**Table of mean nearest-neighbour distance, Fermi velocity and lattice parameter c for a set of crystals of the NiAs type**

This report covers 8 crystals of the NiAs type. Their mean nearest-neighbour distance, Fermi velocity and lattice parameter c were obtained from LDA calculations carried out in GPAW 26.7.0 and are given in the following table.

```
crystal  mean nearest-neighbour distance (Å)  mean Fermi velocity (×10⁵ m/s)  c (Å)
CoS                                    2.269                            3.11   4.98
VS                                     2.339                            3.75   6.02
VP                                     2.356                            2.61   6.21
MoAs                                   2.522                            5.34   6.66
SiGe                                   2.592                           10.98   5.77
GaAs                                   2.646                            9.10   6.33
PtSn                                   2.709                            9.81   5.40
GaSb                                   2.835                            9.45   6.99
```

A larger mean nearest-neighbour distance is, for the most part, accompanied by a higher Fermi velocity. One departure from the trend concerns GaSb and SiGe. With a mean nearest-neighbour distance of 2.835 Å, GaSb lies above SiGe at 2.592 Å, but its Fermi velocity, 9.45 ×10⁵ m/s, is lower than that of SiGe, 10.98 ×10⁵ m/s. Among all entries, the Fermi velocity is highest for SiGe, with 10.98 ×10⁵ m/s, and lowest for VP, with 2.61 ×10⁵ m/s.